The table below lists the minimum direct gap, electron affinity and ionisation energy of 6 films that contain barium, as calculated with PBE in CP2K. All structures were first relaxed with r2SCAN, and the calculations were then performed on them.

```json
[
  {"crystal": "Ba2YTaO6(110)", "crystal structure": "Fm-3m", "film": "8.9 Å", "minimum direct gap (eV)": 2.2, "electron affinity (eV)": 3.098, "ionisation energy (eV)": 5.304},
  {"crystal": "BaNa2S2(11-20)", "crystal structure": "P-3m1", "film": "9.1 Å", "minimum direct gap (eV)": 2.4, "electron affinity (eV)": 1.941, "ionisation energy (eV)": 4.340},
  {"crystal": "BaSrF4(100)", "crystal structure": "P4/nmm", "film": "4.2 Å", "minimum direct gap (eV)": 5.8, "electron affinity (eV)": 1.043, "ionisation energy (eV)": 6.818},
  {"crystal": "BaCSNCl(010)", "crystal structure": "P2_1/m", "film": "4.6 Å", "minimum direct gap (eV)": 4.2, "electron affinity (eV)": 2.252, "ionisation energy (eV)": 6.441},
  {"crystal": "BaClF(100)", "crystal structure": "P4/nmm", "film": "10.9 Å", "minimum direct gap (eV)": 4.9, "electron affinity (eV)": 1.081, "ionisation energy (eV)": 5.998},
  {"crystal": "BaAgBi(11-20)", "crystal structure": "P6_3/mmc", "film": "9.8 Å", "minimum direct gap (eV)": 0.4, "electron affinity (eV)": 3.078, "ionisation energy (eV)": 3.475}
]
```

On the whole, the crystals with the higher ionisation energy are also those with the larger minimum direct gap. An exception is Ba2YTaO6(110). Its ionisation energy of 5.304 eV exceeds the 4.340 eV of BaNa2S2(11-20), but its minimum direct gap, 2.2 eV, is smaller than that of BaNa2S2(11-20), 2.4 eV.